# Calculated maximum shift of a host atom, defect formation energy and outward shift of the neighbours for point defects in crystals that contain niobium

Below, maximum shift of a host atom, defect formation energy and outward shift of the neighbours for 11 point defects in crystals that contain niobium. All of it was calculated in UPET 0.3.1 at the PET-OMAD-S level.

| crystal | crystal structure | defect | max. shift of a host atom (Å) | defect formation energy (eV) | mean outward shift of neighbours (Å) |
|---|---|---|---|---|---|
| NbVC2 | R-3m | V-on-Nb antisite, cell of 28 atoms | 0.06 | 0.2 | −0.1 |
| Zr3NbC4 | R-3m | Zr vacancy (site 1 of 2), cell of 31 atoms | 0.08 | 8.5 | 0.1 |
| NbReSi4 | C2/m | Nb vacancy, cell of 35 atoms | 0.08 | 3.8 | −0.1 |
| Ta6Nb | R-3 | Ta-on-Nb antisite, cell of 35 atoms | 0.02 | 0.0 | 0.0 |
| NbW4 | I4/mmm | Nb-on-W antisite (next to 4 Nb and 4 W), cell of 25 atoms | 0.01 | 0.1 | 0.0 |
| Nb2CN | Pmmn | N vacancy, cell of 31 atoms | 0.09 | 1.4 | 0.0 |
| Nb3Ir | Pm-3n | Ir-on-Nb antisite, cell of 32 atoms | 0.04 | 1.5 | 0.0 |
| Ta3NbC4 | P4/mmm | C vacancy (next to 6 Ta), cell of 31 atoms | 0.07 | 0.5 | 0.1 |
| TiTa2NbAl12 | Pmmm | Al-on-Ta antisite, cell of 32 atoms | 0.04 | 1.8 | 0.0 |
| TaNb3P4 | Cm | Nb vacancy (site 1 of 3), cell of 23 atoms | 0.07 | 3.9 | 0.0 |
| Nb3Ge | Pm-3n | Nb-on-Ge antisite, cell of 32 atoms | 0.03 | 0.2 | 0.0 |

Looking at maximum shift of a host atom, the range runs from 0.01 Å for the Nb-on-W antisite in NbW4 up to 0.09 Å for the N vacancy in Nb2CN. A higher defect formation energy usually comes with a larger maximum shift of a host atom here, with some exceptions. The Nb vacancy in TaNb3P4 breaks this: its defect formation energy is higher than that of the N vacancy in Nb2CN, 3.9 eV against 1.4 eV, yet its maximum shift of a host atom is smaller, 0.07 Å against 0.09 Å. The same thing happens with the Al-on-Ta antisite in TiTa2NbAl12 and the C vacancy in Ta3NbC4. The Al-on-Ta antisite in TiTa2NbAl12 has the higher defect formation energy of the two, 1.8 eV compared with 0.5 eV, and still its maximum shift of a host atom of 0.04 Å is smaller than that of the C vacancy in Ta3NbC4, which is 0.07 Å. For the 4 crystals that contain carbon, the mean maximum shift of a host atom comes to 0.07 Å. The others average 0.04 Å.

Each defect is neutral, and the energies count atoms as exchanged with the pure elements.